## Band gaps of crystals that contain germanium

Listed here are 8 crystals that contain germanium together with their band gaps, which were obtained from PBEsol calculations in SIESTA 5.4.2. Before these calculations, the structures had been relaxed with r2SCAN. The column of mean atomic masses is derived from the formulas rather than computed. In general, PBEsol yields band gaps smaller than the measured ones.

```json
[
  {"crystal": "BaMgGe", "structure": "P4/nmm", "band gap (eV)": 0.0, "mean atomic mass (u)": 78},
  {"crystal": "SrLaPd4Ge4", "structure": "P4/mmm", "band gap (eV)": 0.0, "mean atomic mass (u)": 94},
  {"crystal": "TiVGe", "structure": "P4/nmm", "band gap (eV)": 0.0, "mean atomic mass (u)": 57},
  {"crystal": "GeSnO4", "structure": "R-3m", "band gap (eV)": 1.8, "mean atomic mass (u)": 43},
  {"crystal": "KAlGeO4", "structure": "P31c", "band gap (eV)": 3.8, "mean atomic mass (u)": 29},
  {"crystal": "Al2SiGeO7", "structure": "Cm", "band gap (eV)": 3.6, "mean atomic mass (u)": 24},
  {"crystal": "TiGe3O8", "structure": "Pmmm", "band gap (eV)": 1.2, "mean atomic mass (u)": 33},
  {"crystal": "HfNiGe", "structure": "half-Heusler", "band gap (eV)": 0.6, "mean atomic mass (u)": 103}
]
```

Crystals with a higher mean atomic mass tend to have a smaller band gap. Compared with BaMgGe, HfNiGe has a higher mean atomic mass (103 u vs. 78 u) and still a larger band gap (0.6 eV vs. 0.0 eV), contrary to the trend. A mean band gap of 2.6 eV is found for the 4 entries that contain oxygen, while the remaining entries give 0.1 eV.